**Calculated formation energies across crystals of space group R-3m**

We computed formation energies with PET-OMat-S in UPET for 16 crystals of space group R-3m, and the table gives the results. Unlike the other columns, the mean atomic mass needs no calculation, since the formula fixes it.

```
crystal     mean atomic mass (u)  formation energy (eV/atom)
NaVSe2                        58                      -0.859
MnPd                          81                      -0.074
Al4In                         45                       0.102
Zn6AsP3                       56                      -0.006
AgBiSe2                      119                      -0.254
HfCo3                         89                      -0.224
Zr2Mo3N5                      54                      -0.812
CoRuSi2Ge2                    60                      -0.185
Cd2AsCl                       84                      -0.404
CrCuS2                        45                      -0.504
HfCr4C5                       45                      -0.030
Mg3ZnS4                       33                      -1.191
ZnCd3Se4                      90                      -0.453
Cu3Pd3Sn2                     93                      -0.228
Na6TeC                        35                       0.186
Zn2TeSe                       84                      -0.274
```

The highest formation energy in the table belongs to Na6TeC (0.186 eV/atom), the lowest to Mg3ZnS4 (-1.191 eV/atom). For these crystals, the formation energy does not follow the mean atomic mass in any consistent way.